The table holds calculated change in volume per atom and substitution energy. It covers 16 point defects in crystals that contain zinc. The calculations used SevenNet-l3i5 in SevenNet 0.13.0.

| crystal | crystal structure | defect | change in volume (%) | substitution energy (eV) |
|---|---|---|---|---|
| Zn4TeSe3 | P-43m | S-doped, cell of 32 atoms | −2.42 | −0.702 |
| ZnAg2GeTe4 | I-4 | Ga-doped, cell of 32 atoms | −0.07 | −0.666 |
| MgZn3O4 | P3m1 | F-doped, cell of 32 atoms | 1.56 | −0.196 |
| MgZn7O8 | P3m1 | F-doped, cell of 48 atoms | 1.23 | −0.172 |
| ZnCu2SiSe4 | I-4 | Al-doped, cell of 32 atoms | −0.03 | −0.147 |
| MgZnS2 | P-4m2 | Br-doped, +1.5% biaxial strain in the (001) plane, cell of 32 atoms | 1.55 | 0.508 |
| ZnCdTe2 | R3m | Ag-doped, cell of 28 atoms | 1.04 | 0.724 |
| Hf3ZnN | Cmcm | C-doped, cell of 30 atoms | 0.54 | 1.594 |
| ZnS | wurtzite | As-doped, cell of 36 atoms | 0.91 | 1.935 |
| MgZnO2 | Cm | Cu-doped, −1.5% biaxial strain in the (10-10) plane, cell of 36 atoms | 0.08 | 2.535 |
| Li2Zn2AsP | R3m | C-doped, +1.2% biaxial strain in the (0001) plane, cell of 24 atoms | −2.26 | 3.248 |
| ZnO | P4_2/mnm | N-doped, cell of 32 atoms | −0.08 | 4.181 |
| Mg4ZnO5 | R-3m | Au-doped, cell of 40 atoms | 2.12 | 4.320 |
| InGaZnO4 | R3m | N-doped, cell of 28 atoms | 0.32 | 4.337 |
| Mg3ZnO4 | P2_1/m | N-doped, cell of 32 atoms | −0.03 | 4.509 |
| Mg5ZnO6 | C2/m | Cl-doped, cell of 24 atoms | 6.76 | 5.160 |

There is no clear link between the change in volume per atom and the substitution energy in these data. All defects carry no charge. Energies are given for exchange of atoms with the pure elements.